For 8 crystals of space group R3m, the table gives the density and mean nearest-neighbour distance as calculated with LDA. The calculations were run in SIESTA. The mean atomic mass is taken from the formula of each crystal and does not come from the calculations.

```
crystal     density (g/cm³)  mean nearest-neighbour distance (Å)  mean atomic mass (u)
Al2TeSe               4.046                                2.538                  65.1
Si2GeSn               4.294                                2.449                  61.9
ZnSnAsP               5.151                                2.441                  72.5
MgZn2Ga2O6            5.433                                1.935                  35.5
Sn3Pb4Se7             7.539                                3.002                 124.1
PbZrO3                8.120                                2.107                  69.3
V6BiSb3               8.490                                2.634                  88.0
Sn5Bi3                8.587                                3.086                 152.6
```

As a general tendency, the mean atomic mass and the mean nearest-neighbour distance rise together: crystals whose mean atomic mass is higher usually have a larger mean nearest-neighbour distance. Al2TeSe and ZnSnAsP are one counterexample. The mean atomic mass of ZnSnAsP (72.5 u) is higher than that of Al2TeSe (65.1 u), but the mean nearest-neighbour distance of ZnSnAsP (2.441 Å) is smaller than that of Al2TeSe (2.538 Å).